# Computed density of states near the Fermi level and change in volume per atom of point defects in crystals that contain titanium

Below are the density of states near the Fermi level and change in volume per atom of 9 point defects in crystals that contain titanium. These were computed, not measured. We used r2SCAN as run in the unnamed code.

```
crystal    crystal structure                      defect  DOS within 0.4 eV of the Fermi level (states/eV per atom)  change in volume (%)
Ti3In               P6_3/mmc  Hf-doped, cell of 24 atoms                                                       1.11                   1.2
Ti5Ga4              P6_3/mcm  Ge-doped, cell of 36 atoms                                                       0.95                   0.1
Ti2TaCo3                  Cm                      25% Nb                                                       0.89                   0.1
TiPt3               P6_3/mmc                    8.33% Au                                                       0.55                   0.9
TiV7Al4C4                 Pm                    7.14% Nb                                                       0.50                   1.5
Ti2SbP              P6_3/mmc  Ge-doped, cell of 32 atoms                                                       0.49                  −1.1
TiTaSi4                 Amm2                    8.33% Ge                                                       0.40                   1.1
Hf2Ti5N7                C2/m                     14.3% C                                                       0.37                   0.9
Ti5C2N3                 C2/m                     4.76% B                                                       0.31                   0.5
```

No clear pattern connected density of states near the Fermi level with change in volume per atom among these crystals. Of all the crystals, TiV7Al4C4 with 7.14% Nb reached the largest change in volume per atom: 1.5 %. Ge-doped Ti2SbP had the smallest change in volume per atom: −1.1 %.